### Crystals of space group P4/mmm and their calculated shear modulus, density of states near the Fermi level and longitudinal speed of sound

For 15 crystals of space group P4/mmm we calculated the shear modulus, density of states near the Fermi level and longitudinal speed of sound with PBEsol in the unnamed code, and the table collects the results.

| crystal | shear modulus (GPa) | DOS within 0.2 eV of the Fermi level (states/eV per atom) | longitudinal speed of sound (km/s) |
|---|---|---|---|
| Gd4BiSbN4 | 18.42 | 0.59 | 2.9 |
| CdPbSe2 | 27.08 | 0.17 | 3.5 |
| AgPd | 50.65 | 0.44 | 4.4 |
| Zr3AlIn2 | 54.73 | 0.75 | 5.0 |
| AlCu2W | 87.23 | 0.25 | 5.3 |
| Zr2AsN | 90.08 | 0.42 | 6.4 |
| GaRh5P | 92.61 | 0.76 | 5.9 |
| Ta3Ru2W | 93.74 | 0.65 | 4.9 |
| TiNbAl6 | 102.82 | 0.29 | 8.0 |
| HfTiAsC | 104.78 | 0.41 | 5.9 |
| TiTaIr2 | 108.77 | 0.66 | 5.0 |
| PdRu | 127.56 | 1.48 | 6.0 |
| TiNbPC | 131.60 | 0.49 | 8.1 |
| TaAlC2 | 178.97 | 0.22 | 7.4 |
| TiTaC2 | 231.12 | 0.29 | 7.8 |

The longitudinal speed of sound and the shear modulus mostly go up together here. Where the longitudinal speed of sound is higher, the shear modulus is usually higher too. One pair that breaks the pattern is Zr2AsN and TiTaIr2. The longitudinal speed of sound of Zr2AsN is 6.4 km/s and that of TiTaIr2 is 5.0 km/s, yet the shear modulus of Zr2AsN, 90.08 GPa, is lower than the 108.77 GPa of TiTaIr2.